This exercise uses 9 crystals of three elements. Their density, volume per atom and formation energy come from calculations with SevenNet-0 in SevenNet.

<table>
<tr><th>crystal</th><th>structure</th><th>density (g/cm³)</th><th>volume per atom (Å³)</th><th>formation energy (eV/atom)</th></tr>
<tr><td>Mg4Ta2O9</td><td>P-3c1</td><td>5.99</td><td>11.1</td><td>-2.8731</td></tr>
<tr><td>MnZn4S5</td><td>P3m1</td><td>3.84</td><td>20.6</td><td>-0.7568</td></tr>
<tr><td>Mg3CdS4</td><td>Amm2</td><td>2.61</td><td>24.9</td><td>-1.1904</td></tr>
<tr><td>LaTaO4</td><td>Cmc2_1</td><td>7.55</td><td>14.1</td><td>-3.2901</td></tr>
<tr><td>CdSiAs2</td><td>I-42d</td><td>4.82</td><td>25.0</td><td>-0.1361</td></tr>
<tr><td>Ti3MoSi8</td><td>Amm2</td><td>4.53</td><td>14.2</td><td>-0.5374</td></tr>
<tr><td>Si2SnO6</td><td>C2</td><td>3.33</td><td>15.0</td><td>-2.3378</td></tr>
<tr><td>Al2CoRh</td><td>Heusler</td><td>7.04</td><td>12.7</td><td>-0.8574</td></tr>
<tr><td>ZrGe3O8</td><td>P2/m</td><td>5.71</td><td>10.6</td><td>-2.0305</td></tr>
</table>

There is a trend. A higher density tends to go with a smaller volume per atom. LaTaO4 has a higher density than ZrGe3O8 (7.55 g/cm³ against 5.71 g/cm³). Yet its volume per atom is larger: 14.1 Å³ against 10.6 Å³. Density equals mean atomic mass divided by volume per atom. For LaTaO4 the mean atomic mass is 64 u. For ZrGe3O8 it is 36 u. This difference outweighs the larger volume per atom of LaTaO4, and so LaTaO4 is denser. CdSiAs2 has the largest volume per atom in the table, 25.0 Å³. The smallest volume per atom belongs to ZrGe3O8, with 10.6 Å³.